Below are 9 crystals that contain copper with their elastic constant C33, volume per atom, minimum optical phonon frequency and density, each calculated in the unnamed plane-wave code using HSE06.

```
crystal	structure	C33 (GPa)	volume per atom (Å³)	min. optical phonon at Γ (cm⁻¹)	density (g/cm³)
Al4Co2CuRu	I4/mmm	278	12.1	140.9	6.7
Ti3Co2Cu	P4/mmm	238	13.2	72.7	6.8
Zr3Al3Cu2Pt	P-62m	215	17.0	122.2	7.4
Zr3Al3NiCu2	P-62m	188	16.3	144.1	6.1
NbAlCu2	P4/mmm	184	14.0	143.3	7.3
SrCuPdGe2	I-4m2	124	19.4	46.7	6.9
Sr2NiCuP2	P-6m2	121	20.3	93.8	4.9
La2CuAu	P4/mmm	84	26.1	62.5	8.6
CdCuAgSiS4	I-4	80	20.9	50.4	4.4
```

Crystals with a higher elastic constant C33 tend to have a smaller volume per atom. Compare Zr3Al3Cu2Pt with NbAlCu2: the elastic constant C33 of Zr3Al3Cu2Pt is higher at 215 GPa (against 184 GPa), but its volume per atom of 17.0 Å³ is larger than the 14.0 Å³ of NbAlCu2. The elastic constant C33 is highest for Al4Co2CuRu, at 278 GPa, and lowest for CdCuAgSiS4, at 80 GPa. Crystals that contain aluminium (4 in the table) average 216 GPa in elastic constant C33, against 129 GPa for the others.